Crystals that contain ruthenium, with density, mean nearest-neighbour distance, density of states near the Fermi level and Fermi velocity

This table holds calculated density, mean nearest-neighbour distance, density of states near the Fermi level and Fermi velocity for 8 crystals that contain ruthenium. The method is PBE, and the program is CP2K.

| crystal | structure | density (g/cm³) | mean nearest-neighbour distance (Å) | DOS within 0.2 eV of the Fermi level (states/eV per atom) | mean Fermi velocity (×10⁵ m/s) |
|---|---|---|---|---|---|
| Al2CuRu | P4/mmm | 6.7 | 2.588 | 0.30 | 6.6 |
| LiGa2Ru | Heusler | 7.3 | 2.636 | 0.43 | 7.0 |
| ScZn2Ru | Heusler | 7.4 | 2.727 | 1.08 | 3.3 |
| LaRu2 | P6/mmm | 8.2 | 2.721 | 1.12 | 3.3 |
| AlRuMo2 | Heusler | 8.7 | 2.704 | 1.31 | 3.3 |
| PdRuGe | half-Heusler | 9.4 | 2.522 | 0.81 | 4.5 |
| NbRu | R-3m | 10.0 | 2.788 | 1.30 | 4.2 |
| NiRu | R-3m | 10.6 | 2.595 | 1.40 | 3.5 |

The density ranges from 6.7 g/cm³ for Al2CuRu up to 10.6 g/cm³ for NiRu. Crystals with a higher density of states near the Fermi level mostly have a higher density too. Compare LaRu2 and PdRuGe. The density of states near the Fermi level of LaRu2 is higher, 1.12 states/eV per atom against 0.81 states/eV per atom, but its density is lower: 8.2 g/cm³ against 9.4 g/cm³.